## Calculated density of states near the Fermi level, surface energy, maximum atomic spin moment and mean nearest-neighbour distance of films that contain iron

Each row of the table corresponds to one of 8 films that contain iron and gives its density of states near the Fermi level, surface energy, maximum atomic spin moment and mean nearest-neighbour distance. The values were calculated with PBE using VASP 6.6.1.

| crystal | crystal structure | film | DOS within 0.2 eV of the Fermi level (states/eV per atom) | surface energy (J/m²) | max. spin moment of an atom (μB) | mean nearest-neighbour distance (Å) |
|---|---|---|---|---|---|---|
| Fe2CoNiB2(110) | Fmm2 | 5.4 Å | 0.8 | 2.4 | 2.8 | 2.0478 |
| FeCo(010) | Cmme | 4.0 Å | 1.0 | 2.2 | 2.7 | 2.3861 |
| FeNi(100) | P4/nmm | 6.2 Å | 1.1 | 2.3 | 2.9 | 2.4132 |
| YFeAsS(100) | P4/nmm | 8.9 Å | 0.4 | 0.4 | 2.1 | 2.4713 |
| FeCo2(0001) | CdI2 type | 6.2 Å | 1.1 | 2.1 | 2.5 | 2.4763 |
| FeSb(11-20) | NiAs type | 8.0 Å | 1.3 | 1.2 | 2.3 | 2.5600 |
| FeRh(110) | CsCl type | 8.5 Å | 0.9 | 1.9 | 3.2 | 2.5607 |
| Fe3Pd2Pt(110) | P4/mmm | 7.7 Å | 1.0 | 1.9 | 3.1 | 2.6055 |

The mean nearest-neighbour distance is largest for Fe3Pd2Pt(110), with 2.6055 Å, and smallest for Fe2CoNiB2(110), with 2.0478 Å. As a rule, though not without exceptions, the crystals whose mean nearest-neighbour distance is larger are those whose surface energy is lower. Set against YFeAsS(100), FeRh(110) breaks the pattern: with 2.5607 Å its mean nearest-neighbour distance is larger than the 2.4713 Å of YFeAsS(100), but with 1.9 J/m² its surface energy is higher than the 0.4 J/m² of YFeAsS(100). The mean nearest-neighbour distance hardly separates YFeAsS(100) (2.4713 Å) from FeCo2(0001) (2.4763 Å), while the surface energy does: 0.4 J/m² against 2.1 J/m².